## Calculated work function, surface energy and mean nearest-neighbour distance of films with (100) faces that contain tin

Here are 13 films with (100) faces that contain tin with their work function, surface energy and mean nearest-neighbour distance. Every value was computed with PBEsol, and the runs were done in VASP.

```
crystal         crystal structure    film  work function (eV)  surface energy (J/m²)  mean nearest-neighbour distance (Å)
Pt2SiSn(100)               Pmn2_1   7.2 Å                4.68                   1.41                                2.433
WSnO4(100)                   Cmmm  10.2 Å                5.18                   1.19                                1.944
Si2Ge2SnC(100)               Imm2   5.6 Å                4.80                   1.16                                2.098
Cu3Sn(100)                   Pmmn   6.4 Å                4.66                   1.10                                2.603
AgAuPdSn(100)              Pmn2_1   7.0 Å                4.76                   0.91                                2.825
InAu2Sn(100)               Pmn2_1   6.1 Å                4.35                   0.77                                2.752
SrSnP(100)                 P4/nmm   6.5 Å                3.35                   0.73                                2.620
AlSnBrN2(100)               I-4m2   7.4 Å                5.31                   0.72                                2.000
Al3Sn(100)                 I4/mmm  10.6 Å                4.19                   0.69                                2.945
CuSnO2(100)                P4/nmm   7.6 Å                4.64                   0.51                                2.014
Sn(100)                    I4/mmm   6.0 Å                4.01                   0.50                                3.113
SnSb(100)                    Pmna   9.0 Å                4.14                   0.39                                2.988
NaSn2(100)                   Fmmm   7.0 Å                3.47                   0.36                                3.134
```

As a rule, though not without exceptions, a crystal with a higher surface energy in this table also has a larger work function. Not every crystal fits, though. Pt2SiSn(100) has a surface energy of 1.41 J/m² against 0.72 J/m² for AlSnBrN2(100), but its work function, at 4.68 eV, is smaller than the 5.31 eV of AlSnBrN2(100). The surface energy hardly separates SrSnP(100) from AlSnBrN2(100) (0.73 J/m² against 0.72 J/m²), while the work function does, at 3.35 eV and 5.31 eV.